# Indium interstitials in crystals that contain selenium: maximum gap near the Fermi level and maximum shift of a host atom

For 6 indium interstitials in crystals that contain selenium, the table gives maximum gap near the Fermi level and maximum shift of a host atom. Everything in it was computed with PBE+D3(BJ) in GPAW.

| crystal | crystal structure | defect | max. gap near the Fermi level (eV) | max. shift of a host atom (Å) |
|---|---|---|---|---|
| Ga3InTe2Se2 | P3m1 | In interstitial, cell of 33 atoms | 0.4 | 0.3 |
| GaInSe2 | R3m | In interstitial, −1.6% biaxial strain in the (0001) plane, cell of 29 atoms | 0.3 | 0.3 |
| In4Se3S | P3m1 | In interstitial, cell of 33 atoms | 0.4 | 0.3 |
| Ga2In2Se3S | P3m1 | In interstitial, −0.5% biaxial strain in the (0001) plane, cell of 33 atoms | 0.4 | 0.4 |
| GaInSeS | P3m1 | In interstitial, cell of 33 atoms | 0.6 | 0.4 |
| Ga3InSe4 | P3m1 | In interstitial, −1% biaxial strain in the (0001) plane, cell of 33 atoms | 0.8 | 0.4 |

Of all the crystals listed, the In interstitial in Ga3InSe4 has the largest maximum gap near the Fermi level and the In interstitial in GaInSe2 the smallest maximum gap near the Fermi level: 0.8 eV and 0.3 eV, respectively. Going up in maximum gap near the Fermi level, the maximum shift of a host atom mostly goes up as well: a larger maximum gap near the Fermi level tends to come with a larger maximum shift of a host atom.